This table reports the mean nearest-neighbour distance and density of 11 crystals that contain calcium, calculated with BLYP using SIESTA 5.4.2. The mean atomic mass is not a calculated result but follows directly from the chemical formula.

<table>
<tr><th>crystal</th><th>structure</th><th>mean atomic mass (u)</th><th>mean nearest-neighbour distance (Å)</th><th>density (g/cm³)</th></tr>
<tr><td>Ca3LiMgB3N6</td><td>R-3m</td><td>19.1</td><td>1.7540</td><td>2.502</td></tr>
<tr><td>CaV2O6</td><td>C2/m</td><td>26.4</td><td>1.8070</td><td>2.802</td></tr>
<tr><td>Ca2TiSnO6</td><td>P4/mmm</td><td>34.3</td><td>2.1515</td><td>4.347</td></tr>
<tr><td>CaCoO2</td><td>P4/mmm</td><td>32.8</td><td>2.0852</td><td>4.428</td></tr>
<tr><td>CaZn5O6</td><td>Cm</td><td>38.6</td><td>2.0359</td><td>4.701</td></tr>
<tr><td>SrCaCo2O4</td><td>P4/mmm</td><td>38.7</td><td>2.1115</td><td>4.912</td></tr>
<tr><td>Ca2ZnPt</td><td>Amm2</td><td>85.2</td><td>2.8814</td><td>5.489</td></tr>
<tr><td>Ca2HgSn</td><td>I4/mmm</td><td>99.9</td><td>3.3791</td><td>5.583</td></tr>
<tr><td>SrCa3Hg2Sn2</td><td>P-4m2</td><td>105.8</td><td>3.4049</td><td>5.662</td></tr>
<tr><td>Sr3CaHg2Sn2</td><td>P-4m2</td><td>117.7</td><td>3.5067</td><td>5.803</td></tr>
<tr><td>CaZrBi2</td><td>R-3m</td><td>137.3</td><td>3.1336</td><td>7.111</td></tr>
</table>

In most cases, a higher mean atomic mass goes together with a higher density. One deviation concerns Ca2TiSnO6 and CaCoO2, where the mean atomic mass is higher for Ca2TiSnO6 (34.3 u, compared with 32.8 u for CaCoO2) but the density of Ca2TiSnO6 (4.347 g/cm³) is lower than that of CaCoO2 (4.428 g/cm³).

All densities here are computed as the mean atomic mass over the volume per atom. Masses are in u and volumes in Å³, so a factor of 1.6605 converts the quotient to g/cm³. With 7.111 g/cm³, CaZrBi2 shows the highest density in the table, while the lowest density, 2.502 g/cm³, belongs to Ca3LiMgB3N6. The 3 crystals that contain mercury have a mean density of 5.683 g/cm³, compared with 4.537 g/cm³ for the rest.

As is usual for BLYP, the volumes come out slightly larger than measured, and the densities correspondingly slightly lower.